For 18 crystals of two elements, density and volume per atom were computed at the PBE level using the unnamed plane-wave code and are summarized in the table. Mean atomic mass is determined by the formula and was not computed.

| crystal | structure | mean atomic mass (u) | density (g/cm³) | volume per atom (Å³) |
|---|---|---|---|---|
| Be3P | R-3c | 15 | 2.0 | 11.8 |
| SnO | Cmmm | 67 | 5.5 | 20.4 |
| CaF2 | Pmc2_1 | 26 | 2.9 | 14.7 |
| MoSb3 | Cu3Au type | 115 | 8.3 | 23.2 |
| Al11Cu5 | C2 | 38 | 4.3 | 14.8 |
| CdSe | P6_222 | 96 | 6.0 | 26.4 |
| Mo3H | Pmmm | 72 | 7.5 | 16.0 |
| Si3Br | Fm-3m | 41 | 3.8 | 17.9 |
| As2Se | P-3m1 | 76 | 5.3 | 24.1 |
| B2P | I4_1/amd | 18 | 2.8 | 10.4 |
| Al3Cl | ReO3 type | 29 | 1.2 | 39.6 |
| HgSi4 | Cmmm | 63 | 5.4 | 19.2 |
| WSn3 | Cu3Au type | 135 | 10.1 | 22.3 |
| TlB | P6_3/mmc | 108 | 8.8 | 20.2 |
| HfPb3 | Cu3Au type | 200 | 12.0 | 27.6 |
| Mg5Se2 | C2/c | 40 | 3.0 | 22.3 |
| Mn3Cr | Fm-3m | 54 | 8.2 | 11.0 |
| Li3O2 | Pn-3m | 11 | 1.9 | 9.5 |

Crystals with a larger volume per atom tend to have a higher mean atomic mass. Al3Cl deviates from this trend: its volume per atom (39.6 Å³) exceeds that of TlB (20.2 Å³), yet its mean atomic mass (29 u) is lower than that of TlB (108 u). Al3Cl has the largest volume per atom in the table (39.6 Å³), and Li3O2 has the smallest volume per atom (9.5 Å³).